### Computed mean nearest-neighbour distance and formation energy for a set of crystals of space group P-3m1

Calculations with r2SCAN in GPAW give the mean nearest-neighbour distance and formation energy of the 17 crystals of space group P-3m1 listed below. Mean atomic masses are given by the formula of each crystal and are not results of the calculations.

```json
[
  {"crystal": "Ta3Cu2", "mean nearest-neighbour distance (Å)": 2.60, "formation energy (eV/atom)": 0.4654, "mean atomic mass (u)": 134.0},
  {"crystal": "In4CoCu7", "mean nearest-neighbour distance (Å)": 2.62, "formation energy (eV/atom)": 0.0805, "mean atomic mass (u)": 80.3},
  {"crystal": "Bi2SbTe3", "mean nearest-neighbour distance (Å)": 3.19, "formation energy (eV/atom)": -0.0158, "mean atomic mass (u)": 153.8},
  {"crystal": "Fe3Co2Pt", "mean nearest-neighbour distance (Å)": 2.47, "formation energy (eV/atom)": -0.1892, "mean atomic mass (u)": 80.1},
  {"crystal": "TiAlWC", "mean nearest-neighbour distance (Å)": 2.27, "formation energy (eV/atom)": -0.4450, "mean atomic mass (u)": 67.7},
  {"crystal": "CaPb2P2", "mean nearest-neighbour distance (Å)": 2.80, "formation energy (eV/atom)": -0.6344, "mean atomic mass (u)": 103.3},
  {"crystal": "Ga3Pt2", "mean nearest-neighbour distance (Å)": 2.52, "formation energy (eV/atom)": -0.6655, "mean atomic mass (u)": 119.9},
  {"crystal": "V4AsPC2", "mean nearest-neighbour distance (Å)": 2.17, "formation energy (eV/atom)": -0.7164, "mean atomic mass (u)": 41.7},
  {"crystal": "CaCd2P2", "mean nearest-neighbour distance (Å)": 2.69, "formation energy (eV/atom)": -0.7183, "mean atomic mass (u)": 65.4},
  {"crystal": "SrMg2N2", "mean nearest-neighbour distance (Å)": 2.28, "formation energy (eV/atom)": -0.8603, "mean atomic mass (u)": 32.8},
  {"crystal": "CaMg2N2", "mean nearest-neighbour distance (Å)": 2.21, "formation energy (eV/atom)": -0.9645, "mean atomic mass (u)": 23.3},
  {"crystal": "TiMoN2", "mean nearest-neighbour distance (Å)": 2.14, "formation energy (eV/atom)": -1.0971, "mean atomic mass (u)": 43.0},
  {"crystal": "CsInI2", "mean nearest-neighbour distance (Å)": 3.63, "formation energy (eV/atom)": -1.2358, "mean atomic mass (u)": 125.4},
  {"crystal": "KAgBr2", "mean nearest-neighbour distance (Å)": 3.01, "formation energy (eV/atom)": -1.2727, "mean atomic mass (u)": 76.7},
  {"crystal": "Hf4Ti2CN5", "mean nearest-neighbour distance (Å)": 2.21, "formation energy (eV/atom)": -1.6338, "mean atomic mass (u)": 74.3},
  {"crystal": "Ca3SeO2", "mean nearest-neighbour distance (Å)": 2.55, "formation energy (eV/atom)": -2.7076, "mean atomic mass (u)": 38.5},
  {"crystal": "ZrHf2O6", "mean nearest-neighbour distance (Å)": 2.19, "formation energy (eV/atom)": -3.7186, "mean atomic mass (u)": 60.5}
]
```

The largest mean nearest-neighbour distance belongs to CsInI2 (3.63 Å), the smallest mean nearest-neighbour distance to TiMoN2 (2.14 Å). There is a tendency for the mean nearest-neighbour distance to be larger in crystals whose mean atomic mass is higher. Hf4Ti2CN5 and Ca3SeO2 go against the tendency. With 74.3 u against 38.5 u, the mean atomic mass of Hf4Ti2CN5 is higher, while its mean nearest-neighbour distance, 2.21 Å, is smaller than that of Ca3SeO2, 2.55 Å.